# Crystals that contain cadmium and their minimum direct gap and volume per atom

The table below lists the minimum direct gap and volume per atom of 8 crystals that contain cadmium, calculated with PBEsol in SIESTA 5.4.2. The formula alone determines the mean atomic mass, so that column is not a result of the calculations.

| crystal | structure | minimum direct gap (eV) | volume per atom (Å³) | mean atomic mass (u) |
|---|---|---|---|---|
| K2CdSe2O6 | R-3m | 3.76 | 16.22 | 40.41 |
| BaCdSeO | Cmcm | 0.99 | 22.72 | 86.18 |
| Zn5CdSe6 | P3m1 | 0.98 | 23.88 | 76.09 |
| Mg2CdSe2S | Imm2 | 2.04 | 26.01 | 58.50 |
| ZnCd2Se3 | P3m1 | 0.66 | 26.84 | 87.85 |
| MgCdSe2 | P3m1 | 1.41 | 27.58 | 73.66 |
| Cd4TeSeS2 | P-4m2 | 0.50 | 27.97 | 90.04 |
| CdSe | R3m | 0.64 | 28.44 | 95.69 |

CdSe has the largest volume per atom, 28.44 Å³, and K2CdSe2O6 the smallest, 16.22 Å³. Where the minimum direct gap is larger, the volume per atom is usually smaller. An exception is Mg2CdSe2S: its minimum direct gap is larger than that of BaCdSeO (2.04 eV against 0.99 eV), yet its volume per atom is larger (26.01 Å³ against 22.72 Å³). Take one more pair, MgCdSe2 and Zn5CdSe6. The minimum direct gap is 1.41 eV for MgCdSe2 and 0.98 eV for Zn5CdSe6, so MgCdSe2 has the larger minimum direct gap. Still, the volume per atom of MgCdSe2 (27.58 Å³) is larger than that of Zn5CdSe6 (23.88 Å³).